### Crystals that contain molybdenum, density and elastic constant C33

This table lists the density and elastic constant C33 of 20 crystals that contain molybdenum, which I calculated with PET-OMat-S in UPET.

```
crystal      structure  density (g/cm³)  C33 (GPa)
Ta5Mo3             R32             14.0      278.1
Ta2MoC3          P-3m1             12.5      480.9
CrW3Mo2N6           R3             12.4      717.7
TaWMo2N4          P3m1             12.3      716.7
Nb2W2Mo3           R3m             11.7      356.1
TaNbCo12Mo2      P-6m2             10.4      420.3
PdPt2Mo3Si3       P3m1              9.1      198.6
FeNi2Mo         P4/mmm              9.1      311.5
NbMo5N6          P-3m1              8.9      753.6
HfMo2Si2        I4/mmm              8.7      324.6
TiMo2           I4/mmm              8.4      274.4
Ga5Mo2          P4/mbm              7.9      244.9
TiTaMoP3          P3m1              7.6      388.3
MoSiGe            I4mm              7.5      376.8
TiMoSe2          P-3m1              7.4      220.7
NiMoGe4           R-3m              7.3      182.6
Ti3Al2Mo3          R32              6.4      217.9
MoSe2O9          P-3m1              4.4      223.5
BaMoP2O8         P-3m1              3.8       81.7
Li12MoTeN8       P-4m2              3.1      149.6
```

The elastic constant C33 is highest for NbMo5N6, at 753.6 GPa, and lowest for BaMoP2O8, at 81.7 GPa. Most crystals with a higher density also come out with a higher elastic constant C33. This does not hold for Ta5Mo3 and NbMo5N6: Ta5Mo3 has the higher density of the two, 14.0 g/cm³ against 8.9 g/cm³, and still the lower elastic constant C33, 278.1 GPa against 753.6 GPa. The 4 crystals that contain nitrogen have a mean elastic constant C33 of 584.4 GPa, the others one of 286.3 GPa.